## Films that contain gallium, computed ionisation energy, minimum direct gap and mean nearest-neighbour distance

For 8 films that contain gallium, ionisation energy, minimum direct gap and mean nearest-neighbour distance were computed. The method was PBEsol, and the program was VASP. The table shows the results.

```
crystal	crystal structure	film	ionisation energy (eV)	minimum direct gap (eV)	mean nearest-neighbour distance (Å)
GaSiO3(11-20)	P-31m	7.0 Å	7.35	3.2	1.75
Ga3As2N(100)	Imm2	3.7 Å	5.50	2.1	2.04
GaInTeS2(010)	Imm2	15.0 Å	5.24	1.8	2.40
Al2Ga2SbP2Cl3(100)	–	10 Å, Sb at the surface	5.08	1.4	2.37
Al2Ga2InAs5(100)	I-4m2	8.1 Å	5.02	1.1	2.46
Ga2InSb3(100)	I-4m2	4.4 Å	4.75	0.7	2.65
Ga3InSbAs3(010)	Cm	10.4 Å	4.84	0.7	2.49
Ga3SbAs2(100)	C2	6.2 Å	4.97	0.2	2.48
```

GaSiO3(11-20) has the highest ionisation energy in the table, 7.35 eV. The lowest ionisation energy belongs to Ga2InSb3(100), with 4.75 eV. A higher ionisation energy mostly goes with a smaller mean nearest-neighbour distance. GaInTeS2(010) and Al2Ga2SbP2Cl3(100) break the trend. The ionisation energy is higher for GaInTeS2(010) (5.24 eV) than for Al2Ga2SbP2Cl3(100) (5.08 eV). The mean nearest-neighbour distance is larger for GaInTeS2(010) (2.40 Å) than for Al2Ga2SbP2Cl3(100) (2.37 Å). Split the table by whether the crystals contain antimony. The 4 that do have a mean ionisation energy of 4.91 eV. The others have a mean of 5.78 eV.